Values of formation energy, Young's modulus and Debye temperature are given for 21 crystals that contain hafnium. All were calculated with SevenNet-0+D3(BJ) in SevenNet 0.13.0.

```
crystal              formation energy (eV/atom)  Young's modulus (GPa)  elastic Debye temperature (K)
ZrHf3Se8 (P-42m)                        -1.1961                     36                          152.1
Hf5SiN8 (F-43m)                         -1.6589                    246                          441.3
Hf4SN4O (Cm)                            -1.7545                     39                          185.2
Hf2GeSnO8 (Cmm2)                        -2.6544                    244                          502.9
HfGeO4 (Pc)                             -2.6789                    217                          480.1
HfSi2SnO8 (I-4m2)                       -2.7517                    248                          592.1
Ba3HfSn2O9 (P4/mmm)                     -2.7531                    225                          472.7
Hf2SiSnO8 (Imm2)                        -2.8451                    239                          509.9
Hf2SiSnO8 (Cmm2)                        -2.8608                    269                          541.4
HfNbO4 (C2/m)                           -2.9442                    111                          343.1
SrHfTaNbO8 (Cm)                         -3.0059                     81                          299.3
Hf2TiSnO8 (Immm)                        -3.0105                    230                          497.4
HfTi2SiO8 (Immm)                        -3.0807                    259                          634.1
HfTi2SiO8 (C2/m)                        -3.0893                    277                          658.3
Zr2HfSiO8 (C2/m)                        -3.1838                    232                          556.4
BaSrHfTiO6 (Pmmm)                       -3.3617                    248                          530.9
MgHf2O5 (Cmcm)                          -3.4011                    156                          403.2
Ba3Zr2HfO9 (P4/mmm)                     -3.4071                    237                          500.4
KLaHf2O6 (Pmm2)                         -3.4163                    208                          453.8
Zr3HfO8 (C2/c)                          -3.4583                    149                          416.1
BaSrHf2O6 (Cmmm)                        -3.5039                    248                          482.8
```

The Debye temperature is highest for HfTi2SiO8 (C2/m) (658.3 K) and lowest for ZrHf3Se8 (152.1 K). A higher Debye temperature mostly goes with a higher Young's modulus in this set. The tendency does not hold in every case. Compare Zr2HfSiO8 and BaSrHf2O6: the former has the higher Debye temperature (556.4 K against 482.8 K), but its Young's modulus is lower (232 GPa against 248 GPa). Averaged over the 7 crystals that contain silicon, the Debye temperature is 561.9 K. Over the others it is 408.6 K.